Unnamed-code calculations with r2SCAN+D3(BJ) provided the lattice parameter a and effective electron mass of the 9 crystals of space group R-3 in the table.

```
crystal	a (Å)	electron mass (mₑ)
SiBiTe3	7.30	0.151
SiSbTe3	7.20	0.141
InGeTe3	7.14	0.107
CdAsSe3	6.61	0.201
MgAsSe3	6.49	0.571
ScSiSe3	6.48	0.899
Cu2GeCl6	6.18	0.393
HfZnF6	5.20	0.571
ScGa3O6	5.06	0.319
```

The effective electron mass is largest for ScSiSe3, at 0.899 mₑ, and smallest for InGeTe3, at 0.107 mₑ. The lattice parameter a tends to fall as the effective electron mass rises across the table. Although ScSiSe3 has a larger effective electron mass than ScGa3O6 (0.899 mₑ and 0.319 mₑ), its lattice parameter a of 6.48 Å is larger than the 5.06 Å of ScGa3O6.